## Crystals that contain aluminium: formation energy and band gap

The table below lists formation energy and band gap for 17 crystals that contain aluminium. All values were calculated with LDA in CP2K. Caveat: a calculated result does not mean the crystal can be made. Some of these crystals exist only on paper.

```
crystal         structure  formation energy (eV/atom)  band gap (eV)
Al3Ga2InN6           P31m                       -1.16           2.29
AlNi                 R-3m                       -0.45           0.00
AlGa2P2N            I-4m2                       -0.43           0.64
Al2Cu              P4/mmm                       -0.06           0.00
AlGaO3                R-3                       -2.76           4.17
Zn3Al3SbAs2Se3         Cm                       -0.53           0.94
Al2Te2Se             R-3m                       -0.49           0.00
Al3SbAsP             P3m1                       -0.39           0.52
AlGa2InAs4          I-42m                       -0.33           0.49
AlInSbN               R3m                       -0.14           0.00
Al5InP6              C222                       -0.56           1.50
AlGaO3                 R3                       -2.68           3.97
AlGa3SbN3            P3m1                       -0.51           0.00
Al2GeC           P6_3/mmc                       -0.02           0.00
AlBN2                C2/m                       -1.13           3.08
AlIn2AsN2            Imm2                       -0.42           0.00
YAlIn2N4               P1                       -0.95           1.10
```

Sorting by band gap roughly reverses the order by formation energy. A larger band gap mostly means a lower formation energy. The trend fails for Al3SbAsP and AlGa3SbN3. Of the two, Al3SbAsP has the larger band gap, at 0.52 eV against 0.00 eV. Yet its formation energy of -0.39 eV/atom is higher than the -0.51 eV/atom of AlGa3SbN3. Compare also AlGa2InAs4 with AlNi. The band gap is larger for AlGa2InAs4 (0.49 eV) than for AlNi (0.00 eV). The formation energy does not follow. It is higher for AlGa2InAs4 (-0.33 eV/atom) than for AlNi (-0.45 eV/atom). Mean band gap: 1.93 eV for the 6 crystals that contain gallium, 0.65 eV for the rest.